This table shows the mean nearest-neighbour distance, effective hole mass and energy above the bulk of 10 single layers that contain sulfur. None of the values is measured: all were calculated in GPAW with PBE+D3(BJ).

```
crystal    mean nearest-neighbour distance (Å)  hole mass (mₑ)  energy above the bulk (J/m²)
MoS2                                    2.4025           0.584                          0.53
WMoSe3S                                 2.4698           0.551                          0.56
CdSnS2                                  2.5456           0.274                          0.35
Mo2TeSe2S                               2.4934           0.702                          0.49
Sn4Se5S3                                2.6492           0.343                          0.35
Hf3Se2S4                                2.5699           0.215                          0.40
WMoS4                                   2.4050           0.501                          0.54
Sn3Se5S                                 2.6662           0.403                          0.35
Sn2Se3S                                 2.6613           0.352                          0.35
W3TeS5                                  2.4442           0.491                          0.54
```

If we take the 4 crystals that contain tin, their mean energy above the bulk is 0.35 J/m². For the remaining crystals it is 0.51 J/m². There is a tendency in the table for the energy above the bulk to be lower where the mean nearest-neighbour distance is larger. An exception is WMoSe3S. Its mean nearest-neighbour distance (2.4698 Å) is larger than that of MoS2 (2.4025 Å), while its energy above the bulk (0.56 J/m²) is higher than that of MoS2 (0.53 J/m²).